# Substitution energy and density of states near the Fermi level of point defects in crystals that contain tantalum from calculation

For 13 point defects in crystals that contain tantalum, the following table gives the substitution energy and density of states near the Fermi level. These values come from calculations with PBEsol, carried out in VASP.

| crystal | crystal structure | defect | substitution energy (eV) | DOS within 0.4 eV of the Fermi level (states/eV per atom) |
|---|---|---|---|---|
| TaCo3 | Cu3Au type | Sc-doped, cell of 32 atoms | 0.758 | 1.16 |
| TaNbC2 | P-6m2 | Mo-doped, cell of 36 atoms | 0.050 | 0.72 |
| TiTaAl2 | Pmmm | Mo-doped, cell of 32 atoms | 0.141 | 0.65 |
| TaWMoN3 | P3m1 | Bi-doped, cell of 24 atoms | 6.331 | 0.47 |
| TiTaAl4 | Amm2 | Pb-doped, cell of 36 atoms | 2.046 | 0.46 |
| TiTa2MoC2 | P3m1 | W-doped, cell of 24 atoms | 0.440 | 0.41 |
| Ta2Nb2C3 | R3m | Mo-doped, cell of 28 atoms | 0.748 | 0.40 |
| TiTa2C3 | P-3m1 | Ge-doped, cell of 24 atoms | 4.235 | 0.31 |
| TaNb2C3 | P-3m1 | Sb-doped, cell of 24 atoms | 5.984 | 0.31 |
| TaSiAs | P4/nmm | Ga-doped, cell of 24 atoms | 0.451 | 0.24 |
| TaW3Si8 | P4/mmm | Mo-doped, cell of 24 atoms | -0.395 | 0.23 |
| TaNbAl6 | Cmmm | W-doped, −0.75% biaxial strain in the (010) plane, cell of 32 atoms | 1.166 | 0.18 |
| TaNb3N4 | P-6m2 | O-doped, cell of 32 atoms | -0.533 | 0.17 |

Knowing the substitution energy of a crystal in this table tells us little about its density of states near the Fermi level, since the two are not related in any evident way.